# Minimum direct gap and surface energy across films with (10-10) faces that contain sulfur

The minimum direct gap and surface energy below were calculated for 14 films with (10-10) faces that contain sulfur with PBE, using Quantum ESPRESSO.

```
crystal	crystal structure	film	minimum direct gap (eV)	surface energy (J/m²)
Mg3Cd3Te2SeS3(10-10)	P31m	13.0 Å	1.8	0.239
CdS(10-10)	P6_3mc	3.6 Å	1.8	0.251
TiTl2As2S6(10-10)	P-3	17.2 Å	1.2	0.251
HgS(10-10)	wurtzite	7.4 Å	0.7	0.129
MgS(10-10)	P6_3mc	7.0 Å	2.9	0.582
Pb6SeS5(10-10)	P-3m1	7.4 Å	1.1	0.327
GaInS3(10-10)	R32	5.6 Å	1.9	0.004
NaS(10-10)	P-62m	4.4 Å	1.6	0.390
Pb3Te2S(10-10)	P-3m1	11.7 Å	0.5	0.333
ZnS(10-10)	wurtzite	13.3 Å	2.2	0.372
NaNbS2(10-10)	P6_3/mmc	5.9 Å	0.4	1.129
Zn3Se2S(10-10)	P6_3mc	6.9 Å	1.9	0.283
Pb4SeS3(10-10)	R-3m	4.9 Å	1.5	0.236
CdZnS2(10-10)	P6_3mc	10.4 Å	1.2	0.400
```

The minimum direct gap ranges from 0.4 eV for NaNbS2(10-10) to 2.9 eV for MgS(10-10). The minimum direct gap says little about the surface energy in this set of crystals.